# Results for crystals with the fcc structure: elastic constant C12, Poisson's ratio, mean nearest-neighbour distance and transverse speed of sound

This report covers 7 crystals with the fcc structure. For each of them I calculated the elastic constant C12, Poisson's ratio, mean nearest-neighbour distance and transverse speed of sound with optB88-vdW in SIESTA 5.4.2, and the table gives the values.

```
crystal  C12 (GPa)  Poisson's ratio  mean nearest-neighbour distance (Å)  transverse speed of sound (km/s)
Pt             223           0.4099                               2.8151                              1.50
Ir             234           0.2527                               2.7479                              3.00
Ru             225           0.2513                               2.7029                              3.89
La              23           0.2763                               3.7020                              1.54
Al              51           0.3572                               2.8796                              2.78
Pm              35           0.2874                               3.6035                              1.71
Ni             189           0.3114                               2.4773                              3.27
```

Of the crystals in the table, La has the largest mean nearest-neighbour distance (3.7020 Å) and Ni the smallest mean nearest-neighbour distance (2.4773 Å). As far as I can see, the mean nearest-neighbour distance tends to run against the elastic constant C12: where the elastic constant C12 is higher, the mean nearest-neighbour distance is usually smaller. I note an exception in Ir compared with Ni: its elastic constant C12 is higher (234 GPa versus 189 GPa), while its mean nearest-neighbour distance is larger (2.7479 Å versus 2.4773 Å).